Status of the maximum atomic spin moment and volume per atom calculations for crystals of space group Cmcm

So far I have finished 12 crystals of space group Cmcm. The table shows their maximum atomic spin moment and volume per atom, all calculated with PBE in VASP.

```
crystal     max. spin moment of an atom (μB)  volume per atom (Å³)
Li5Ta3Cr3                               3.47                  16.0
LaMg2MnAl2                              3.41                  22.0
Mg2MnGa3                                2.31                  16.9
Y3Mn3Ga                                 2.26                  20.6
MgTiCl3                                 2.10                  21.9
Y5InFe5                                 1.50                  20.6
VCrIrB2                                 1.46                  10.0
V2Ni5Ge5                                0.00                  13.5
Ti2NiB2                                 0.00                  10.6
Y3NiB7                                  0.00                  11.5
CaCr2GeC                                0.00                  14.8
Zr3Fe2Si3                               0.00                  15.7
```

The volume per atom of Li5Ta3Cr3, 16.0 Å³, is close to that of Zr3Fe2Si3, 15.7 Å³. The maximum atomic spin moment is not, since I get 3.47 μB and 0.00 μB. Broadly, a crystal with a larger volume per atom also has a larger maximum atomic spin moment in these results. The trend fails for MgTiCl3 and Li5Ta3Cr3. MgTiCl3 leads in volume per atom, 21.9 Å³ to 16.0 Å³, and yet its maximum atomic spin moment of 2.10 μB is smaller than the 3.47 μB of Li5Ta3Cr3.